## Calculated gap between filled and empty levels and maximum atomic spin moment for point defects in crystals that contain zirconium

For 13 point defects in crystals that contain zirconium, the gap between filled and empty levels and maximum atomic spin moment were calculated with r2SCAN using VASP, and the results are collected in the table. All structures used here had first been relaxed with PBE.

| crystal | crystal structure | defect | gap between filled and empty levels (eV) | max. spin moment of an atom (μB) |
|---|---|---|---|---|
| Zr3HfO8 | I-42m | N-doped, cell of 24 atoms | 0.906 | 0.5 |
| Zr2HfSiO8 | Cmm2 | Zr vacancy (site 2 of 2), cell of 23 atoms | 0.000 | 0.7 |
| Ba2ZrTiO6 | P4mm | 16.7% N | 0.000 | 0.5 |
| ZrSi5N8 | I-4 | N interstitial, cell of 29 atoms | 0.762 | 0.3 |
| Zr3Hf3N4O6 | Cm | 12.5% C | 0.588 | 0.3 |
| Ba3ZrSnO7 | I4mm | Ba vacancy (site 1 of 3), cell of 23 atoms | 0.000 | 0.3 |
| ZrHfO4 | P-4m2 | Bi-doped, cell of 24 atoms | 0.414 | 0.2 |
| Zr3GeO8 | I-42m | Ta-doped, cell of 24 atoms | 0.224 | 0.6 |
| Zr2SiGeO8 | I-4 | Ta-doped, cell of 24 atoms | 0.831 | 0.7 |
| Zr3Hf2O10 | I4/mmm | 10% N | 0.000 | 0.5 |
| Li2ZrTeO6 | R3 | Zr vacancy, cell of 39 atoms | 0.000 | 0.6 |
| Ba2ZrHfO6 | P4/mmm | 16.7% Cl | 0.000 | 0.1 |
| ZrO2 | P2_1/c | 12.5% N | 0.890 | 0.5 |

The 3 crystals that contain barium had a mean gap between filled and empty levels of 0.000 eV, against 0.462 eV for the remaining crystals. No clear connection between the maximum atomic spin moment and the gap between filled and empty levels was found in this set.